Comparison of films with (0001) faces by mean nearest-neighbour distance and surface energy

Calculated values of mean nearest-neighbour distance and surface energy for 16 films with (0001) faces are collected in the table. All calculations used rigid-ion Morse and were run in LAMMPS.

| crystal | crystal structure | film | mean nearest-neighbour distance (Å) | surface energy (J/m²) |
|---|---|---|---|---|
| Gd2O3(0001) | P-3m1 | 6.0 Å | 2.3185 | 0.6 |
| Ti3Zn2O8(0001) | R-3m | 14.1 Å | 1.9482 | 0.7 |
| Li2MnO2(0001) | P-3m1 | 20.9 Å | 2.0344 | 0.7 |
| ZnSnO3(0001) | R-3 | 9.5 Å | 1.9895 | 0.9 |
| MgO(0001) | P6_3/mmc | 10.6 Å | 2.0246 | 0.9 |
| TiCoO3(0001) | R-3 | 9.3 Å | 1.9319 | 1.0 |
| TiZnO3(0001) | R-3 | 9.2 Å | 1.9251 | 1.0 |
| MgSnO3(0001) | R-3 | 9.3 Å | 2.0038 | 1.0 |
| CaSnO3(0001) | R-3 | 10.2 Å | 2.0840 | 1.0 |
| MgTiO3(0001) | R-3 | 13.9 Å | 1.9307 | 1.1 |
| MgGeO3(0001) | R-3 | 4.6 Å | 1.8885 | 1.2 |
| MgSiO3(0001) | R-3 | 13.7 Å | 1.7783 | 1.5 |
| Sc2O3(0001) | R-3c | 4.7 Å | 1.9877 | 1.8 |
| TiNiO3(0001) | R-3 | 4.5 Å | 1.7794 | 2.4 |
| SiO2(0001) | P3_221 | 5.5 Å | 1.5122 | 2.7 |
| Al2O3(0001) | R-3c | 17.4 Å | 1.7822 | 2.7 |

MgSiO3(0001) and Al2O3(0001) are almost alike in mean nearest-neighbour distance, at 1.7783 Å and 1.7822 Å, while their values of surface energy, 1.5 J/m² and 2.7 J/m², are well apart. Ordered by mean nearest-neighbour distance, the crystals fall roughly into the reverse order of surface energy. The trend does not hold for CaSnO3(0001) relative to Ti3Zn2O8(0001). The mean nearest-neighbour distance is larger for CaSnO3(0001) (2.0840 Å) than for Ti3Zn2O8(0001) (1.9482 Å), while the surface energy is higher for CaSnO3(0001) (1.0 J/m²) than for Ti3Zn2O8(0001) (0.7 J/m²).